Listed here are 8 point defects in crystals that contain arsenic with their maximum shift of a host atom, outward shift of the neighbours and defect formation energy, each obtained from a PBE calculation in VASP.

| crystal | crystal structure | defect | max. shift of a host atom (Å) | mean outward shift of neighbours (Å) | defect formation energy (eV) |
|---|---|---|---|---|---|
| Ga4AsPN2 | P3m1 | Ga vacancy (next to 3 As and 1 P), cell of 31 atoms | 0.390 | -0.33 | 0.76 |
| Al8Sb3As2P3 | P3m1 | As-on-Sb antisite (site 1 of 3), cell of 48 atoms | 0.156 | -0.15 | -0.92 |
| Al2In2Sb3As | Pmm2 | As-on-Sb antisite (site 1 of 2), cell of 32 atoms | 0.163 | -0.14 | -0.36 |
| Al3Ga3AsP5 | Cm | P vacancy (site 2 of 5), cell of 23 atoms | 0.435 | -0.13 | 3.13 |
| Al2SbAs | R3m | Al-on-Sb antisite, cell of 28 atoms | 0.175 | -0.10 | 2.31 |
| In3AsN2 | P6_3mc | As-on-In antisite (next to 4 N), cell of 36 atoms | 0.250 | -0.04 | 2.00 |
| LiMgAs | half-Heusler | Li-on-Mg antisite, cell of 48 atoms | 0.080 | 0.01 | 0.73 |
| GaIn3As3P | R3m | In-on-P antisite, cell of 32 atoms | 0.180 | 0.16 | 1.59 |

In general, the maximum shift of a host atom is larger where the defect formation energy is higher, with some exceptions. For the Al-on-Sb antisite in Al2SbAs and the Ga vacancy in Ga4AsPN2, things go the other way: the Al-on-Sb antisite in Al2SbAs leads in defect formation energy with 2.31 eV against 0.76 eV, but its maximum shift of a host atom is smaller, at 0.175 Å compared with 0.390 Å.

The largest maximum shift of a host atom in the table belongs to the P vacancy in Al3Ga3AsP5, at 0.435 Å, and the smallest to the Li-on-Mg antisite in LiMgAs, at 0.080 Å. On average, the maximum shift of a host atom comes to 0.335 Å for the 3 crystals that contain gallium, against 0.165 Å for the rest. Each defect is neutral, and its energy is for atoms exchanged with the pure elements.